**Table of mean nearest-neighbour distance, density of states near the Fermi level and density for crystals that contain nickel**

I used VASP 6.6.1 with MS-B86bl to calculate the mean nearest-neighbour distance, density of states near the Fermi level and density of 10 crystals that contain nickel, and the table lists the results. I obtained the mean atomic mass from the formula, not from the calculations.

```
crystal,structure,mean nearest-neighbour distance (Å),mean atomic mass (u),DOS within 0.2 eV of the Fermi level (states/eV per atom),density (g/cm³)
CoNi2PdSi4,Pm,2.290,49.38,0.247,6.580
Al2Ni,P-62m,2.493,37.55,0.365,4.663
AlNiCuIr,Pmmm,2.514,85.36,0.430,11.523
TaNiGe,P6_3mc,2.463,104.09,0.466,12.168
TiAlNiCu,F-43m,2.566,49.27,0.505,6.287
ZrNi4Cu,F-43m,2.480,64.92,0.562,8.738
NbNiGe,P6_3mc,2.466,74.74,0.568,8.688
AlFeNiIr,Pmmm,2.559,83.44,0.586,10.993
ZrInNi4,F-43m,2.565,73.47,0.815,9.062
ZrNi4Sn,F-43m,2.561,74.12,0.841,9.140
```

The density is highest for TaNiGe and lowest for Al2Ni, with values of 12.168 g/cm³ and 4.663 g/cm³. As a tendency, the density and the mean atomic mass rise together: the crystals whose density is higher are mostly those whose mean atomic mass is higher. The tendency does not hold for ZrInNi4 and NbNiGe. The density is 9.062 g/cm³ for ZrInNi4 and 8.688 g/cm³ for NbNiGe, so it is higher for ZrInNi4, whereas the mean atomic mass of ZrInNi4 (73.47 u) is lower than that of NbNiGe (74.74 u). Although the atoms of NbNiGe are heavier than those of ZrInNi4, NbNiGe has the lower density, because its volume per atom is 14.285 Å³ compared with 13.462 Å³. Calculations of this kind do not show whether all of these crystals can be made, and some of them exist only on paper.